## Calculated volume per atom, minimum optical phonon frequency and maximum zone-centre phonon frequency without LO shift of crystals of space group P3m1

The table below lists the calculated volume per atom, minimum optical phonon frequency and maximum zone-centre phonon frequency without LO shift of 13 crystals of space group P3m1, obtained with PW91 in SIESTA 5.4.2.

| crystal | volume per atom (Å³) | min. optical phonon at Γ (cm⁻¹) | max. phonon at Γ, no LO shift (cm⁻¹) |
|---|---|---|---|
| GaIn2Sb2P | 31.34 | 36 | 286.92 |
| Zn2TeSe | 26.28 | 43 | 210.87 |
| AlIn2Sb2P | 31.29 | 38 | 314.27 |
| Si2Ge | 21.89 | 73 | 476.47 |
| CdHgSeS | 28.78 | 28 | 243.33 |
| InBSbAs | 24.17 | 45 | 563.79 |
| Mg3TeSeS | 28.43 | 68 | 345.36 |
| Hg2SeS | 27.91 | 33 | 259.86 |
| CdHgTeS | 31.40 | 22 | 248.77 |
| Cd3TeSeS | 30.57 | 29 | 258.72 |
| CdSiSbN | 21.81 | 66 | 827.41 |
| MgSnN2 | 14.84 | 130 | 628.01 |
| LaYO3 | 15.29 | 118 | 488.84 |

Among these crystals, CdHgTeS has the largest volume per atom at 31.40 Å³, while MgSnN2 has the smallest at 14.84 Å³. Looking down the table, the crystals with a higher minimum optical phonon frequency mostly show a smaller volume per atom.

GaIn2Sb2P does not fit this tendency: its minimum optical phonon frequency is higher than that of CdHgSeS (36 cm⁻¹ against 28 cm⁻¹), yet its volume per atom is larger (31.34 Å³ against 28.78 Å³). AlIn2Sb2P and Hg2SeS also go against the tendency. With 38 cm⁻¹, AlIn2Sb2P has the higher minimum optical phonon frequency of the two (Hg2SeS: 33 cm⁻¹), but its volume per atom of 31.29 Å³ is larger than the 27.91 Å³ found for Hg2SeS. The mean volume per atom is 29.42 Å³ among the 5 crystals that contain sulfur and 23.36 Å³ among the rest.